### Calculated net spin moments per atom of crystals of space group C2/m that contain oxygen

In this section we turn to 7 crystals of space group C2/m that contain oxygen, whose net spin moments per atom were calculated with PBE+U using Quantum ESPRESSO and are set out in the table below. The geometries on which these values rest were obtained earlier by relaxation with PBEsol. The mean atomic mass in the table is not a result of the calculations but follows directly from the chemical formula.

| crystal | net moment per atom (μB) | mean atomic mass (u) |
|---|---|---|
| CuCrO2 | 0.00 | 36.88 |
| Mn3CrAgO8 | 0.00 | 34.82 |
| NaCrO2 | 0.00 | 26.75 |
| CuH4Cl2O2 | 0.11 | 18.94 |
| CoH4Cl2O2 | 0.33 | 18.43 |
| FeH4Cl2O2 | 0.44 | 18.09 |
| MnH4Cl2O2 | 0.56 | 17.99 |

The net spin moment per atom and the mean atomic mass tend to run in opposite directions: where the net spin moment per atom is larger, the mean atomic mass is mostly lower. Among the 4 crystals that contain chlorine, the net spin moment per atom is 0.36 μB on average, while the remaining crystals give a mean of 0.00 μB.